12 point defects in crystals that contain oxygen, substitution energy and distance to the site's neighbours. All values calculated with MACE-MPA-0+D3(BJ) in MACE 0.3.16.

```
crystal     crystal structure                      defect  substitution energy (eV)  mean distance to neighbours (Å)
K2O                       P-3   N-doped, cell of 27 atoms                       5.1                           2.8046
AlGaBi2O6                  R3  Ti-doped, cell of 40 atoms                      -3.0                           2.0810
SrTiO3                 I4/mcm  Te-doped, cell of 40 atoms                       7.3                           2.0834
Si2N2O                 Cmc2_1  Sb-doped, cell of 30 atoms                       5.7                           2.0574
Ba2ZnGe2O7            P-42_1m  Ga-doped, cell of 24 atoms                       1.3                           1.8659
ZrO2                   P2_1/c  Mg-doped, cell of 24 atoms                       6.7                           2.2072
GaCuO2                 Pna2_1   S-doped, cell of 32 atoms                       1.4                           2.2204
MgSe2O5                  Pbcn   S-doped, cell of 32 atoms                      -1.0                           1.5715
AlInCdO4                  R3m  Pb-doped, cell of 28 atoms                       5.5                           2.1759
TiO2                     Pbcn  Pd-doped, cell of 24 atoms                       8.4                           2.0193
La2O3                   P-3m1  Br-doped, cell of 45 atoms                       4.4                           2.7647
BaSrZrHfO6             P4/mmm  La-doped, cell of 40 atoms                       3.6                           2.2808
```

For these crystals, distance to the site's neighbours and substitution energy are not related in any evident way. Defect energies are for neutral defects, with atoms exchanged with the pure elements.